### Crystals that contain niobium: calculated transverse speed of sound, volume per atom, shear modulus and Poisson's ratio

We calculated the transverse speed of sound, volume per atom, shear modulus and Poisson's ratio of 15 crystals that contain niobium with PET-OMat-S, using UPET, and collect the results in the table below.

| crystal | transverse speed of sound (km/s) | volume per atom (Å³) | shear modulus (GPa) | Poisson's ratio |
|---|---|---|---|---|
| Nb4CrCN4 (R3m) | 3.9 | 10.7 | 118.46 | 0.2879 |
| HfNb2VN4 (P2/m) | 3.6 | 10.7 | 120.55 | 0.3050 |
| TiNb6N7 (R-3m) | 3.3 | 10.8 | 81.56 | 0.3646 |
| ZrNb2MoO8 (Pmm2) | 4.2 | 10.8 | 111.07 | 0.2464 |
| TaNbW2C4 (P2/m) | 3.6 | 10.9 | 169.40 | 0.2793 |
| ZrHfNb2N4 (Pmm2) | 3.9 | 11.4 | 145.53 | 0.2783 |
| Zr2Nb3N5 (P-6m2) | 4.7 | 11.6 | 167.55 | 0.2431 |
| Zr2NbWC4 (C2/m) | 4.4 | 11.8 | 173.90 | 0.2297 |
| NbRuB (P-62m) | 3.5 | 12.4 | 114.67 | 0.3082 |
| NbCo2Ru (Pmm2) | 3.3 | 13.1 | 108.16 | 0.2890 |
| NbGaNi2 (P4/mmm) | 2.8 | 13.3 | 69.93 | 0.3219 |
| Nb2AlN (P6_3/mmc) | 3.5 | 14.3 | 79.36 | 0.3104 |
| NbPtIrW5 (Pmm2) | 2.3 | 16.2 | 98.60 | 0.3395 |
| Nb3W2Mo2 (Fmm2) | 2.5 | 16.9 | 74.41 | 0.3480 |
| LaNbCoAu (Amm2) | 1.6 | 21.2 | 24.42 | 0.3896 |

- For the majority of entries, a crystal whose Poisson's ratio is higher than that of another has a lower transverse speed of sound.
- This trend is not without exceptions. TiNb6N7 has a higher Poisson's ratio than NbPtIrW5 (0.3646 against 0.3395), yet its transverse speed of sound is higher (3.3 km/s against 2.3 km/s).
- Separating the 4 crystals that contain zirconium from the rest gives mean values of the Poisson's ratio of 0.2494 and 0.3221, respectively.
- The highest Poisson's ratio in the table belongs to LaNbCoAu (0.3896) and the lowest Poisson's ratio to Zr2NbWC4 (0.2297).